A table of germanium vacancies in crystals that contain carbon and their defect formation energy, maximum shift of a host atom and outward shift of the neighbours

We calculated the defect formation energy, maximum shift of a host atom and outward shift of the neighbours for 13 germanium vacancies in crystals that contain carbon with PBE in GPAW 26.7.0, and the results are listed below.

```json
[
  {"crystal": "Si4Ge11C", "crystal structure": "Pm", "defect": "Ge vacancy (site 7 of 11), cell of 31 atoms", "defect formation energy (eV)": 2.149, "max. shift of a host atom (Å)": 0.8, "mean outward shift of neighbours (Å)": 0.3},
  {"crystal": "Ge5C", "crystal structure": "C2/m", "defect": "Ge vacancy (site 2 of 5), cell of 23 atoms", "defect formation energy (eV)": 2.266, "max. shift of a host atom (Å)": 0.3, "mean outward shift of neighbours (Å)": 0.2},
  {"crystal": "GeSiC2", "crystal structure": "R3m", "defect": "Ge vacancy, cell of 27 atoms", "defect formation energy (eV)": 4.034, "max. shift of a host atom (Å)": 0.2, "mean outward shift of neighbours (Å)": 0.2},
  {"crystal": "Si2GeC3", "crystal structure": "P3m1", "defect": "Ge vacancy, cell of 23 atoms", "defect formation energy (eV)": 5.878, "max. shift of a host atom (Å)": 0.2, "mean outward shift of neighbours (Å)": 0.2},
  {"crystal": "Si3GeC4", "crystal structure": "P3m1", "defect": "Ge vacancy, cell of 31 atoms", "defect formation energy (eV)": 5.847, "max. shift of a host atom (Å)": 0.1, "mean outward shift of neighbours (Å)": 0.1},
  {"crystal": "Ge3C", "crystal structure": "R3m", "defect": "Ge vacancy (next to 1 C), cell of 27 atoms", "defect formation energy (eV)": -0.034, "max. shift of a host atom (Å)": 0.5, "mean outward shift of neighbours (Å)": 0.1},
  {"crystal": "Si3Ge3SnC", "crystal structure": "R3m", "defect": "Ge vacancy (site 3 of 3), cell of 31 atoms", "defect formation energy (eV)": 2.715, "max. shift of a host atom (Å)": 0.5, "mean outward shift of neighbours (Å)": -0.1},
  {"crystal": "Si7Ge2C5", "crystal structure": "Cm", "defect": "Ge vacancy (site 1 of 2), cell of 27 atoms", "defect formation energy (eV)": 0.566, "max. shift of a host atom (Å)": 0.4, "mean outward shift of neighbours (Å)": -0.3},
  {"crystal": "Si4Ge4SnC", "crystal structure": "Cm", "defect": "Ge vacancy (site 1 of 4), cell of 29 atoms", "defect formation energy (eV)": 0.624, "max. shift of a host atom (Å)": 0.6, "mean outward shift of neighbours (Å)": -0.4},
  {"crystal": "Si2Ge3C3", "crystal structure": "P3m1", "defect": "Ge vacancy (site 2 of 3), cell of 31 atoms", "defect formation energy (eV)": -2.040, "max. shift of a host atom (Å)": 0.5, "mean outward shift of neighbours (Å)": -0.4},
  {"crystal": "Si4Ge3C", "crystal structure": "P-43m", "defect": "Ge vacancy, cell of 31 atoms", "defect formation energy (eV)": 1.799, "max. shift of a host atom (Å)": 0.5, "mean outward shift of neighbours (Å)": -0.4},
  {"crystal": "Si4Ge2SnC3", "crystal structure": "P3m1", "defect": "Ge vacancy (3-fold site), cell of 29 atoms", "defect formation energy (eV)": -0.795, "max. shift of a host atom (Å)": 0.5, "mean outward shift of neighbours (Å)": -0.5},
  {"crystal": "Ge4SnC", "crystal structure": "P3m1", "defect": "Ge vacancy (next to 4 Ge), cell of 23 atoms", "defect formation energy (eV)": 0.196, "max. shift of a host atom (Å)": 1.9, "mean outward shift of neighbours (Å)": -0.6}
]
```

As a general tendency, the defect formation energy is higher where the outward shift of the neighbours is larger. Here is one case that does not fit: the outward shift of the neighbours is 0.3 Å for the Ge vacancy in Si4Ge11C and 0.1 Å for the Ge vacancy in Si3GeC4, while the defect formation energy is 2.149 eV for the Ge vacancy in Si4Ge11C and 5.847 eV for the Ge vacancy in Si3GeC4, so the Ge vacancy in Si4Ge11C has the lower defect formation energy of the two.

We find the same kind of exception for the Ge vacancy in Ge3C and the Ge vacancy in Si4Ge3C. With 0.1 Å, the Ge vacancy in Ge3C has the larger outward shift of the neighbours, while the Ge vacancy in Si4Ge3C has -0.4 Å. The defect formation energy of the Ge vacancy in Ge3C, however, is lower: -0.034 eV against 1.799 eV for the Ge vacancy in Si4Ge3C. The defect formation energy runs from -2.040 eV for the Ge vacancy in Si2Ge3C3 up to 5.878 eV for the Ge vacancy in Si2GeC3.